Volume per atom and density of crystals with the bcc structure

Each row holds one of 9 crystals with the bcc structure, together with its volume per atom and density. The values come from PBE+D4 calculations run in VASP.

| crystal | volume per atom (Å³) | density (g/cm³) |
|---|---|---|
| K | 70.6 | 0.9 |
| Ba | 60.9 | 3.7 |
| Ca | 40.7 | 1.6 |
| Na | 36.6 | 1.0 |
| Tm | 33.5 | 8.4 |
| Pb | 30.1 | 11.4 |
| In | 26.4 | 7.2 |
| Zr | 22.4 | 6.8 |
| Nb | 17.9 | 8.6 |

The highest density in the table belongs to Pb, at 11.4 g/cm³, and the lowest to K, at 0.9 g/cm³. On the whole, volume per atom and density move in opposite directions: where the volume per atom is larger, the density tends to be lower. Against this tendency, Ba has a larger volume per atom than Na (60.9 Å³ against 36.6 Å³) but a higher density (3.7 g/cm³ against 1.0 g/cm³). For Ba, the larger volume per atom is outweighed by heavier atoms: a mean atomic mass of 137 u against 23 u for Na. This is why Ba is the denser of the two. Likewise, Tm has a larger volume per atom than Zr (33.5 Å³ and 22.4 Å³, respectively), while its density is higher than that of Zr (8.4 g/cm³ against 6.8 g/cm³). Tm is the denser of the two even though its volume per atom is larger. The reason is that its atoms are heavier on average, with a mean atomic mass of 169 u against 91 u for Zr.